## Computed minimum direct gaps across crystals that contain iodine

We calculated the minimum direct gaps for 10 crystals that contain iodine using HSE06 in VASP, and the results are gathered in the table. Structures were relaxed with PBE first, and the properties were then calculated on those fixed structures with a different method. The mean atomic mass column is derived from the formula and is not a computed property.

| crystal | minimum direct gap (eV) | mean atomic mass (u) |
|---|---|---|
| Tl2SnPbICl5 (Pmmm) | 1.746 | 103.9 |
| ScSnSe2I (I-4m2) | 1.071 | 89.7 |
| LiAg3I4 (C2/m) | 2.474 | 104.8 |
| Na3ICl2 (P-3m1) | 4.024 | 44.5 |
| CsI (CsCl type) | 4.774 | 129.9 |
| LiBiI4 (Imma) | 2.517 | 120.6 |
| TlPbI3 (cubic perovskite) | 2.003 | 158.5 |
| CuI (zinc blende) | 2.593 | 95.2 |
| Hg2As3I (C2/c) | 1.334 | 125.5 |
| Cs2ScInI6 (Fm-3m) | 2.878 | 118.7 |

The minimum direct gap spans a range from 1.071 eV for ScSnSe2I up to 4.774 eV for CsI, which mark the smallest and largest values in the set. There is no clear trend linking the minimum direct gap to the mean atomic mass in this set.